# Worked example: phonon-limited resistivity at 300 K and Drude plasma energy of crystals that contain tantalum

Using the unnamed code at the PBEsol level, we computed the phonon-limited resistivity at 300 K and Drude plasma energy of 11 crystals that contain tantalum. The table collects these results. Mind that the mean atomic mass was not calculated in the same sense as the other columns: it is fixed by the chemical formula.

```
crystal   structure  resistivity from phonons at 300 K (μΩ cm)  Drude plasma energy (eV)  mean atomic mass (u)
ZrTaGe2        R-3m                                       46.0                      4.21                104.36
TaMoN           R3m                                       32.8                      4.87                 96.97
Ta2CuIr      I4/mmm                                       23.0                      5.72                154.42
TiTa3N2        P3m1                                       19.3                      5.21                103.12
TaNbMo         I4mm                                        9.3                      7.24                123.27
Ta3W2        I4/mmm                                        8.7                      7.36                182.11
TaIr3    Cu3Au type                                        8.0                      5.40                189.40
TaMo         P4/mmm                                        7.0                      6.88                138.45
TaW2Mo      Heusler                                        5.0                      7.28                161.15
TaWMo          P3m1                                        4.3                      7.29                153.58
TaW2Mo       P4/mmm                                        4.0                      7.00                161.15
```

Of the crystals in the table, Ta3W2 has the highest Drude plasma energy, 7.36 eV, and ZrTaGe2 has the lowest, 4.21 eV. In most cases, the crystal with the higher phonon-limited resistivity at 300 K has the lower Drude plasma energy.

A counterexample is found in Ta3W2 and TaW2Mo (P4/mmm): 8.7 μΩ cm against 4.0 μΩ cm in phonon-limited resistivity at 300 K, so Ta3W2 has the higher phonon-limited resistivity at 300 K, but 7.36 eV against 7.00 eV in Drude plasma energy, so its Drude plasma energy is higher. TaNbMo and TaIr3 likewise do not follow the pattern, because TaNbMo combines the higher phonon-limited resistivity at 300 K (9.3 μΩ cm versus 8.0 μΩ cm) with a Drude plasma energy that is higher (7.24 eV versus 5.40 eV).